Calculated Debye temperature, Poisson's ratio and bulk modulus for crystals of space group C2/m

For this exercise we calculated the Debye temperature, Poisson's ratio and bulk modulus of 18 crystals of space group C2/m with PBEsol, using VASP 6.6.1, and collected the results in the table.

| crystal | elastic Debye temperature (K) | Poisson's ratio | bulk modulus (GPa) |
|---|---|---|---|
| CaMg2Hg3O6 | 251.9 | 0.375 | 92 |
| NaCo2AgO4 | 405.5 | 0.373 | 159 |
| GeSn2Se4 | 190.0 | 0.345 | 47 |
| Sr2BiSbO6 | 358.1 | 0.341 | 132 |
| ScAlCu2O4 | 518.8 | 0.337 | 161 |
| Al5Cu | 422.1 | 0.334 | 95 |
| LaAl2Cu3O6 | 466.9 | 0.328 | 145 |
| AlInO3 | 515.2 | 0.314 | 156 |
| Mg2ZnCdSe4 | 309.1 | 0.281 | 70 |
| Mg2ZnCdS4 | 414.7 | 0.275 | 84 |
| BaSrCd4As4 | 241.7 | 0.266 | 52 |
| K4NiPdAs4 | 203.6 | 0.264 | 23 |
| SrCaCd4P4 | 314.2 | 0.250 | 62 |
| Ba4Sr2H3N3 | 250.1 | 0.249 | 37 |
| LiAsSe2 | 238.4 | 0.242 | 30 |
| Mg6Te5Se | 302.0 | 0.230 | 52 |
| Mg6TeSe5 | 367.0 | 0.226 | 62 |
| Sc5InN6 | 779.9 | 0.214 | 207 |

Compare the bulk modulus with the Debye temperature: where one is higher, the other is usually higher too. CaMg2Hg3O6 and Mg6TeSe5 go against this. The bulk modulus is higher for CaMg2Hg3O6 (92 GPa) than for Mg6TeSe5 (62 GPa), whereas the Debye temperature of CaMg2Hg3O6, 251.9 K, is lower than that of Mg6TeSe5, 367.0 K.

Compare also Sr2BiSbO6 with Mg2ZnCdS4. With 132 GPa against 84 GPa, Sr2BiSbO6 has the higher bulk modulus, while its Debye temperature is lower: 358.1 K for Sr2BiSbO6 and 414.7 K for Mg2ZnCdS4. Of the crystals in the table, Sc5InN6 has the highest bulk modulus, 207 GPa, and K4NiPdAs4 has the lowest, 23 GPa.